### Calculated densities of states near the Fermi level for crystals with the cubic perovskite structure

For 7 crystals with the cubic perovskite structure I calculated the densities of states near the Fermi level with WC, using Quantum ESPRESSO. The results are in the table below. Before these calculations, the structures had been relaxed with r2SCAN. The mean atomic mass column comes from the chemical formula alone.

| crystal | DOS within 0.2 eV of the Fermi level (states/eV per atom) | mean atomic mass (u) |
|---|---|---|
| SrRuO3 | 0.44 | 47.34 |
| KTaS3 | 0.35 | 63.25 |
| BaFeO3 | 0.23 | 48.23 |
| KTaSe3 | 0.43 | 91.39 |
| LaCuO3 | 0.23 | 50.09 |
| KCdI3 | 0.37 | 106.44 |
| BaNbO3 | 0.25 | 55.65 |

Knowing the density of states near the Fermi level of a crystal here tells you little about its mean atomic mass. For the crystals that contain potassium, 3 in all, the density of states near the Fermi level averages 0.38 states/eV per atom. For the remaining ones it averages 0.29 states/eV per atom.